Results for films with (10-10) faces that contain tin: density of states near the Fermi level and mean nearest-neighbour distance

Here you find 9 films with (10-10) faces that contain tin, each with its density of states near the Fermi level and mean nearest-neighbour distance. These numbers come from PBEsol calculations run in VASP 6.6.1.

```
crystal            crystal structure                    film  DOS within 0.2 eV of the Fermi level (states/eV per atom)  mean nearest-neighbour distance (Å)
GaCuAuSn(10-10)                    –  7 Å, Ga at the surface                                                       0.39                                2.560
CoSn(10-10)                   P6/mmm                   7.5 Å                                                       0.96                                2.518
Al2NiCu2Sn(10-10)                  –  7 Å, Sn at the surface                                                       0.30                                2.470
Cu2AuSn(10-10)                     –  7 Å, Au at the surface                                                       0.45                                2.516
IrSn(10-10)                NiAs type                  10.4 Å                                                       0.47                                2.642
PtSn(10-10)                NiAs type                   7.1 Å                                                       0.51                                2.678
Cu3AuSn4(10-10)                P-3m1                   7.2 Å                                                       0.53                                2.567
CuSn(10-10)                        –  7 Å, Sn at the surface                                                       0.52                                2.546
ZnNiSn2(10-10)                     –  7 Å, Sn at the surface                                                       0.57                                2.519
```

Looking at the density of states near the Fermi level column, the values range from 0.30 states/eV per atom for Al2NiCu2Sn(10-10) up to 0.96 states/eV per atom for CoSn(10-10). Knowing the mean nearest-neighbour distance of a crystal here does not tell you much about its density of states near the Fermi level.